Density, lattice parameter b and lattice parameter a: calculated values for crystals of space group Cmc2_1 that contain sulfur

The table lists the density, lattice parameter b and lattice parameter a of 11 crystals of space group Cmc2_1 that contain sulfur, calculated with Stillinger-Weber in LAMMPS 22 Jul 2025. No calculation is involved in the mean atomic mass, which follows from the composition given by the formula.

```
crystal,density (g/cm³),mean atomic mass (u),b (Å),a (Å)
Zn2CdS3,4.40,56.56,6.778,11.75
Zn3Se2S,4.88,64.36,6.859,11.86
Zn2CdSeS2,4.76,64.38,6.900,12.00
Zn3TeS2,4.72,64.64,6.944,12.02
ZnCd2S3,4.64,64.40,6.957,12.06
Cd2HgS3,5.79,86.93,7.156,12.39
CdHg2S3,6.74,101.63,7.166,12.41
Cd3SeS2,5.16,80.05,7.235,12.53
CdHg2SeS2,7.00,109.45,7.256,12.54
CdHg2Se2S,7.22,117.27,7.352,12.74
Cd3TeS2,5.31,88.16,7.415,12.83
```

Cd3TeS2 has the largest lattice parameter a in the table (12.83 Å). The smallest lattice parameter a is found for Zn2CdS3 (11.75 Å). Arranging the crystals by lattice parameter a also arranges them by lattice parameter b. The two orders coincide completely. Averaged over the 5 crystals that contain zinc, the lattice parameter a is 11.94 Å, compared with 12.57 Å for the rest.